**Computed formation energy and volume per atom of crystals of space group Pm**

I ran LDA calculations in VASP 6.6.1 for 19 crystals of space group Pm, and the table gives the resulting formation energy and volume per atom. The mean atomic mass requires no calculation beyond the formula itself.

```
crystal      formation energy (eV/atom)  volume per atom (Å³)  mean atomic mass (u)
Ni2PtRuGe4                       -0.397                  13.9                 88.01
Zr2TaWSi4                        -0.588                  15.6                 82.45
PdPt3Ge4                         -0.522                  15.9                122.77
GaIn7As8                         -0.210                  26.8                 92.05
Mn2Fe5PtB4                       -0.347                   8.8                 52.29
SiSnTe2S2                        -0.211                  23.8                 77.69
Mn2Fe5CoB4                       -0.423                   8.2                 40.94
FeCo2NiB4                        -0.494                   7.4                 34.46
FeCoNi2B4                        -0.445                   7.5                 34.43
ZnSnN2                           -0.194                  13.1                 53.03
Si5GeN8                          -1.278                  10.6                 23.22
ZrTiSiGe                         -0.836                  16.2                 59.95
NbWCN                            -0.514                  11.2                 75.69
Zr4Si5P3                         -0.817                  16.3                 49.85
Pd3PtGe4                         -0.526                  15.7                100.61
Zr2TiWSi4                        -0.685                  15.4                 65.81
NiPd4Pt3Si8                      -0.670                  14.2                 80.89
Al2InBSb4                         0.123                  26.7                 83.33
In16Se5S7                        -0.456                  24.8                 87.73
```

At the upper end of the volume per atom values is GaIn7As8 with 26.8 Å³. At the lower end is FeCo2NiB4 with 7.4 Å³. The mean atomic mass and the volume per atom broadly rise together. Crystals with a higher mean atomic mass mostly also have a larger volume per atom.

Compare Ni2PtRuGe4 with Zr4Si5P3. The mean atomic mass is 88.01 u for Ni2PtRuGe4 and 49.85 u for Zr4Si5P3, so it is higher for Ni2PtRuGe4, yet the volume per atom of Ni2PtRuGe4, 13.9 Å³, is smaller than the 16.3 Å³ of Zr4Si5P3. Likewise, PdPt3Ge4 has a higher mean atomic mass than Al2InBSb4 (122.77 u compared with 83.33 u), while the volume per atom of PdPt3Ge4, 15.9 Å³, is smaller than the 26.7 Å³ found for Al2InBSb4. Of the crystals listed, 3 contain indium. Their mean volume per atom is 26.1 Å³, while the others have a mean of 13.4 Å³. The densities from LDA are usually slightly too high, since its volumes are slightly smaller than measured.